Calculated density, lattice parameter a, density of states near the Fermi level and lattice parameter b for 6 crystals of space group Immm that contain copper (PBEsol, SIESTA 5.4.2).

| crystal | density (g/cm³) | a (Å) | DOS within 0.2 eV of the Fermi level (states/eV per atom) | b (Å) |
|---|---|---|---|---|
| NiCu2 | 9.444 | 2.49 | 0.592 | 3.519 |
| NiCu2Ru2 | 10.646 | 2.64 | 0.748 | 3.597 |
| Al2CuAg2 | 7.261 | 2.93 | 0.285 | 3.857 |
| Ca2CuO3 | 4.321 | 3.23 | 0.117 | 3.783 |
| Sr2CuO3 | 5.545 | 3.49 | 0.117 | 3.918 |
| Ba2CuO3 | 6.385 | 3.77 | 0.117 | 4.090 |

Averaged over the 3 crystals that contain oxygen, the density of states near the Fermi level is 0.117 states/eV per atom. The remaining crystals average 0.542 states/eV per atom. The density broadly follows the density of states near the Fermi level: a higher density of states near the Fermi level usually comes with a higher density.